**Table of ionisation energy, energy above the bulk and electron affinity for single layers**

The table lists the ionisation energy, energy above the bulk and electron affinity of 10 single layers. All values were calculated with LDA in SIESTA 5.4.2.

| crystal | ionisation energy (eV) | energy above the bulk (J/m²) | electron affinity (eV) |
|---|---|---|---|
| LiHO | 5.3 | 0.567 | 0.690 |
| YIO | 6.4 | 0.180 | 2.989 |
| MgAl2H8 | 7.7 | 0.458 | 3.453 |
| WMoSe2S2 | 5.7 | 0.324 | 4.009 |
| As | 4.1 | 0.490 | 4.057 |
| P | 4.9 | 0.509 | 4.285 |
| Ge2Bi2Se5 | 5.7 | 0.351 | 5.023 |
| Ti2Tl2AsPSe10 | 5.9 | 0.251 | 5.051 |
| Zr2HfSe6 | 5.8 | 0.271 | 5.409 |
| Ta2ZnS4 | 5.6 | 0.317 | 5.510 |

No crystal in the table has an energy above the bulk above that of LiHO, which is 0.567 J/m². None has an energy above the bulk below that of YIO, which is 0.180 J/m². The table shows a tendency. The ionisation energy mostly falls as the energy above the bulk grows. MgAl2H8 and Zr2HfSe6 form an exception. MgAl2H8 has the higher energy above the bulk of the two, with 0.458 J/m² against 0.271 J/m². Its ionisation energy, however, is higher, with 7.7 eV against 5.8 eV. Consider the 4 crystals that contain selenium. Their energy above the bulk has a mean of 0.299 J/m². The other crystals have a mean energy above the bulk of 0.420 J/m².